Net spin moment per atom and density of states near the Fermi level for a set of films that contain cobalt

Listed below are the calculated net spin moment per atom and density of states near the Fermi level of 15 films that contain cobalt. The calculations were done with WC in FLEUR. Before these calculations, the structures were relaxed with a different method, PBE.

```
crystal         crystal structure                     film  net moment per atom (μB)  DOS within 0.2 eV of the Fermi level (states/eV per atom)
Co3Ir2Si5(110)                  –  10 Å, Ir at the surface                      0.17                                                      0.478
LiCoO2(110)                P4/mmm                    8.3 Å                      0.58                                                      0.502
Al2CoRh(110)               P4/mmm                    8.3 Å                      0.08                                                      0.521
CoSi(110)               CsCl type                   17.7 Å                      0.23                                                      0.712
CoCu2(001)                 I4/mmm                   22.5 Å                      0.54                                                      0.875
Al2Co3Si(100)                   –   8 Å, Si at the surface                      0.32                                                      0.931
Al2Co3Ge(100)                   –   8 Å, Ge at the surface                      0.31                                                      0.998
AlCo(100)                       –   8 Å, Al at the surface                      0.30                                                      1.021
CoPd(11-20)                  R-3m                    8.0 Å                      1.14                                                      1.263
Co5Ni2(001)                     –  12 Å, Ni at the surface                      1.40                                                      1.279
Co2PdPt(110)                 Pmmm                    4.4 Å                      1.20                                                      1.356
CoPt(110)                  P4/mmm                    9.5 Å                      1.20                                                      1.436
CoIr(11-20)                  R-3m                    8.0 Å                      0.91                                                      1.474
CoRh(11-20)               WC type                    8.0 Å                      1.31                                                      1.477
Co2Pd7(110)                     –  12 Å, Co at the surface                      0.72                                                      1.629
```

In most cases, a larger net spin moment per atom goes together with a higher density of states near the Fermi level. A comparison of Co5Ni2(001) with Co2Pd7(110) runs against this tendency: Co5Ni2(001) has a larger net spin moment per atom (1.40 μB against 0.72 μB), and yet its density of states near the Fermi level, 1.279 states/eV per atom, is lower than the 1.629 states/eV per atom of Co2Pd7(110). The 4 crystals that contain aluminium have a mean net spin moment per atom of 0.25 μB, compared with 0.85 μB for the remaining crystals. Among the crystals in the table, Co5Ni2(001) has the largest net spin moment per atom (1.40 μB) and Al2CoRh(110) has the smallest net spin moment per atom (0.08 μB).